Computed change in volume per atom, density of states near the Fermi level and distance to the site's neighbours of point defects in crystals that contain tellurium

rev-vdW-DF2 calculations in Quantum ESPRESSO supplied the change in volume per atom, density of states near the Fermi level and distance to the site's neighbours of the 13 point defects in crystals that contain tellurium in the following table.

```
crystal	crystal structure	defect	change in volume (%)	DOS within 0.4 eV of the Fermi level (states/eV per atom)	mean distance to neighbours (Å)
WSnTe4	P-6m2	25% Sb	-5.3	0.741	2.7883
TaMoTe2S2	P-6m2	Ga-doped, cell of 24 atoms	2.3	0.710	2.5461
NbWTe2S2	P-6m2	25% P	-1.4	0.680	2.4542
TiMoTe2S2	P3m1	Cl-doped, cell of 24 atoms	0.2	0.639	2.5354
ZrTeSe	P-6m2	25% Sb	-2.2	0.589	3.0736
TiTe2	CdI2 type	Cl-doped, cell of 27 atoms	-0.5	0.576	2.5568
HfTeSe	P-6m2	25% Sb, −0.5% biaxial strain in the (0001) plane	0.0	0.557	2.8411
ZrTaTe4	P-3m1	25% Br	-2.9	0.545	2.8002
TaWTe2Se2	P3m1	12.5% I	-1.2	0.473	2.7651
NbWTe4	P-6m2	Bi-doped, cell of 24 atoms	-0.1	0.469	3.0084
InGe2SbTe5	P3m1	20% Bi	-0.2	0.401	2.7962
HfTe2	CdI2 type	25% Ta, −2.4% biaxial strain in the (0001) plane	-0.7	0.388	2.8248
B2TeC	R3m	14.3% As	-1.5	0.175	2.0339
```

Of the crystals in the table, ZrTeSe with 25% Sb has the largest distance to the site's neighbours, at 3.0736 Å, and B2TeC with 14.3% As the smallest, at 2.0339 Å. As far as this table goes, the distance to the site's neighbours does not follow the density of states near the Fermi level in any clear way. A mean distance to the site's neighbours of 2.8933 Å is found for the 3 crystals that contain selenium, and of 2.6344 Å for the rest.